The table lists the minimum direct gaps of 11 crystals of space group I4mm, calculated with rSCAN in VASP 6.6.1. A prior relaxation with PBEsol provided the crystal structures for these calculations. The mean atomic mass requires no calculation beyond the formula itself.

```json
[
  {"crystal": "YSc3AlN5", "mean atomic mass (u)": 32.1, "minimum direct gap (eV)": 0.5},
  {"crystal": "YSc3GaN5", "mean atomic mass (u)": 36.4, "minimum direct gap (eV)": 0.5},
  {"crystal": "YSc3InN5", "mean atomic mass (u)": 40.9, "minimum direct gap (eV)": 0.5},
  {"crystal": "Sr3NbAlO7", "mean atomic mass (u)": 41.2, "minimum direct gap (eV)": 1.0},
  {"crystal": "TiWO5", "mean atomic mass (u)": 44.5, "minimum direct gap (eV)": 1.1},
  {"crystal": "ScAlInN3", "mean atomic mass (u)": 38.1, "minimum direct gap (eV)": 1.4},
  {"crystal": "HfSnPb3O7", "mean atomic mass (u)": 85.9, "minimum direct gap (eV)": 2.4},
  {"crystal": "TaSbO5", "mean atomic mass (u)": 54.7, "minimum direct gap (eV)": 2.5},
  {"crystal": "WGeO5", "mean atomic mass (u)": 48.1, "minimum direct gap (eV)": 2.6},
  {"crystal": "WSnO5", "mean atomic mass (u)": 54.6, "minimum direct gap (eV)": 2.8},
  {"crystal": "Sr3HfSnO7", "mean atomic mass (u)": 56.0, "minimum direct gap (eV)": 4.1}
]
```

Where the mean atomic mass is higher, the minimum direct gap is usually larger too. HfSnPb3O7 has a higher mean atomic mass than WSnO5 (85.9 u against 54.6 u), yet its minimum direct gap is smaller: 2.4 eV against 2.8 eV.